Calculated mean nearest-neighbour distance, entropy at 298 K and longitudinal speed of sound, crystals of space group Pm-3m

For 14 crystals of space group Pm-3m, the mean nearest-neighbour distance, entropy at 298 K and longitudinal speed of sound were calculated with PET-OMAD-S using UPET. The results are tabulated below.

| crystal | mean nearest-neighbour distance (Å) | entropy at 298 K (J/(K·mol of atoms)) | longitudinal speed of sound (km/s) |
|---|---|---|---|
| Zr3TiC4 | 2.295 | 16.9 | 8.038 |
| CoNi3Si8 | 2.307 | 19.9 | 7.212 |
| TaNb3C4 | 2.224 | 20.9 | 6.944 |
| Ca3MgS4 | 2.769 | 29.3 | 6.643 |
| ScIn3N4 | 2.306 | 22.4 | 6.586 |
| CdNi3C | 2.061 | 28.1 | 5.739 |
| Li4BrCl3 | 2.583 | 32.0 | 4.932 |
| Ca4Te3Se | 3.098 | 39.7 | 4.077 |
| NaAg3Cl4 | 2.736 | 45.0 | 3.556 |
| K4ICl3 | 3.248 | 47.6 | 3.416 |
| Na4IBr3 | 3.036 | 45.7 | 3.188 |
| LiAg3Br4 | 2.823 | 50.2 | 3.124 |
| Rb4BrCl3 | 3.314 | 49.9 | 2.941 |
| Rb4I3Br | 3.598 | 59.3 | 2.207 |

Crystals with a higher longitudinal speed of sound mostly had a lower entropy at 298 K. Ca3MgS4 and ScIn3N4 were one exception. Although Ca3MgS4 had the higher longitudinal speed of sound (6.643 km/s, against 6.586 km/s for ScIn3N4), its entropy at 298 K of 29.3 J/(K·mol of atoms) was higher than the 22.4 J/(K·mol of atoms) of ScIn3N4. The mean entropy at 298 K was 50.9 J/(K·mol of atoms) among the 3 crystals that contain iodine and 32.2 J/(K·mol of atoms) among the rest. The entropy at 298 K was highest for Rb4I3Br (59.3 J/(K·mol of atoms)) and lowest for Zr3TiC4 (16.9 J/(K·mol of atoms)).